Values: minimum direct gaps of 11 crystals of space group P-3m1, obtained from PBE+D3(BJ) calculations run in CP2K. No calculation is needed for the mean atomic mass: the formula gives it.

\begin{tabular}{lrr}
\hline
crystal & minimum direct gap (eV) & mean atomic mass (u) \\
\hline
Mg4H2O5 & 4.5 & 16.3 \\
As2O3 & 1.7 & 39.6 \\
BaLi2S2 & 3.1 & 43.1 \\
BaMg2P2 & 1.9 & 49.6 \\
Mg3TeSe2 & 1.1 & 59.7 \\
GaInS2 & 0.9 & 62.2 \\
La2O3 & 4.0 & 65.2 \\
BaCd2P2 & 0.7 & 84.8 \\
CaMg2Bi2 & 0.6 & 101.3 \\
Cs5RbBr6 & 4.4 & 102.5 \\
RbAgI2 & 2.2 & 111.8 \\
\hline
\end{tabular}

- At the extremes of minimum direct gap stand Mg4H2O5 with 4.5 eV and CaMg2Bi2 with 0.6 eV.
- These data show no clear trend of minimum direct gap with mean atomic mass.
- Averaged over the 3 crystals that contain oxygen, the minimum direct gap is 3.4 eV, against 1.9 eV for the remainder.